# Electron affinity and band gap for a set of films with (110) faces

The table lists the electron affinity and band gap of 9 films with (110) faces, calculated with PBE+D3(BJ) in SIESTA.

```
crystal	crystal structure	film	electron affinity (eV)	band gap (eV)
Rb2KCl3(110)	–	8 Å, Rb at the surface	0.323	4.7
KCl(110)	–	8 Å, K at the surface	0.738	4.5
KNa2Cl3(110)	–	8 Å, Na at the surface	2.339	3.5
Li2O(110)	antifluorite	4.9 Å	1.489	3.2
SnC(110)	zinc blende	8.9 Å, H-capped	2.688	1.8
CaGeN2(110)	I-42d	5.7 Å	2.521	1.6
AlP(110)	zinc blende	7.8 Å	4.223	1.4
InP(110)	zinc blende	6.2 Å	4.338	0.7
Ba2AgSb(110)	Heusler	14.8 Å	2.148	0.2
```

In most pairs of crystals, the one with the larger band gap has the smaller electron affinity. Compare SnC(110) and Ba2AgSb(110): the band gap is 1.8 eV against 0.2 eV, so larger for SnC(110), but the electron affinity of SnC(110), 2.688 eV, is larger than the 2.148 eV of Ba2AgSb(110). The 3 crystals that contain potassium have a mean band gap of 4.2 eV, the others one of 1.5 eV.